# Ionisation energy, surface energy and minimum direct gap for a set of films that contain scandium

Listed are 16 films that contain scandium and their ionisation energy, surface energy and minimum direct gap. The calculations used PBEsol and were carried out in Quantum ESPRESSO 7.5.

```
crystal          crystal structure    film  ionisation energy (eV)  surface energy (J/m²)  minimum direct gap (eV)
Sc2AlN3(001)                  Immm  18.3 Å                     3.4                  2.829                     0.68
Y2ScInN4(110)                 P4mm   4.7 Å                     3.4                  0.997                     0.87
Sc3AlN4(11-20)                R-3m   6.2 Å                     3.7                  2.636                     1.39
YScInN3(110)                  I4mm   9.4 Å                     3.7                  0.969                     0.87
Sc2AlGaN4(110)              P4/mmm   8.7 Å                     3.8                  1.078                     0.49
ScGaN2(010)                 Pmc2_1  11.8 Å                     3.9                  1.763                     1.85
Sc2GaN3(110)                I4/mmm   8.8 Å                     3.9                  1.133                     1.06
Sc3Al2N5(010)                 Immm   6.6 Å                     3.9                  1.221                     0.86
Sc3InN4(110)                P4/mmm   9.0 Å                     4.0                  1.175                     1.02
LiScO2(001)               P4_12_12   9.9 Å                     5.1                  1.262                     3.50
LiScS2(11-20)                P-6m2   8.7 Å                     5.1                  0.423                     1.65
ScZnAlO4(11-20)                R3m   8.0 Å                     5.9                  1.233                     3.17
ScAlO3(001)                   Pnma   4.9 Å                     6.2                  1.790                     3.41
ScGaO3(001)                   Pnma   7.5 Å                     6.6                  1.530                     2.91
ScAsO4(110)               I4_1/amd   4.8 Å                     7.9                  0.798                     3.26
Sc2O3(0001)                   R-3c   7.1 Å                     8.4                  1.232                     4.97
```

The minimum direct gap and the surface energy show no clear relation in this table. The mean surface energy is 1.798 J/m² for the 6 crystals that contain aluminium and 1.128 J/m² for all others. Among these crystals, Sc2AlN3(001) has the highest surface energy (2.829 J/m²) and LiScS2(11-20) the lowest surface energy (0.423 J/m²).